This table holds the mean nearest-neighbour distance and density for 9 crystals that contain arsenic. None of it is measured: the numbers were computed with PBE+SOC, using VASP. Unlike the other columns, the mean atomic mass is simply worked out from the formula.

```
crystal             mean atomic mass (u)  mean nearest-neighbour distance (Å)  density (g/cm³)
InAs (zinc blende)                 94.87                                2.679            5.319
In2AsP (R3m)                       83.88                                2.607            4.978
YAs (rock salt)                    81.91                                2.913            5.503
B2BiAs (P-4m2)                     76.38                                2.195            7.329
GaAs (zinc blende)                 72.32                                2.490            5.051
B2SbAs (P-4m2)                     54.58                                2.160            5.616
AlAs (zinc blende)                 50.95                                2.482            3.592
BAs (zinc blende)                  42.87                                2.086            5.096
B2AsN (P-4m2)                      27.64                                1.788            4.744
```

- The mean nearest-neighbour distance ranges from 1.788 Å for B2AsN up to 2.913 Å for YAs.
- If you sort by mean atomic mass, you will see the mean nearest-neighbour distance climb along with it for most of the crystals, though not for every one.
- For InAs and YAs the rule breaks down. The mean atomic mass is 94.87 u for InAs and 81.91 u for YAs, while the mean nearest-neighbour distance is 2.679 Å for InAs and 2.913 Å for YAs, so the mean nearest-neighbour distance of InAs is smaller.
- Look at BAs 2.086 Å, AlAs 2.482 Å, GaAs 2.490 Å, InAs 2.679 Å. One element is swapped for the next one down its group each time, and the mean nearest-neighbour distance increases at every step.